Table of density, density of states near the Fermi level and formation energy for crystals of three elements

For each of 8 crystals of three elements, the table records the density, density of states near the Fermi level and formation energy as calculated with PBEsol in VASP.

```
crystal       structure  density (g/cm³)  DOS within 0.2 eV of the Fermi level (states/eV per atom)  formation energy (eV/atom)
TbZn2Ga         Heusler            8.478                                                        1.9                      -0.325
CoPtMo2            P3m1           13.140                                                        1.0                       0.088
Zr3Fe4Sb2         P-62m            8.358                                                        0.8                      -0.385
Cu3BiO4           I-42m            8.341                                                        0.7                      -0.661
ZnInGe     half-Heusler            6.370                                                        0.5                       0.193
Al3AgSn              Cm            5.498                                                        0.4                       0.064
TaAgP2             R-3m            8.816                                                        0.3                      -0.164
Ga2Cd3Pt3          Pmm2           13.083                                                        0.3                      -0.200
```

The values give no sign of a systematic link between the formation energy and the density of states near the Fermi level. The formation energy ranges from -0.661 eV/atom for Cu3BiO4 to 0.193 eV/atom for ZnInGe.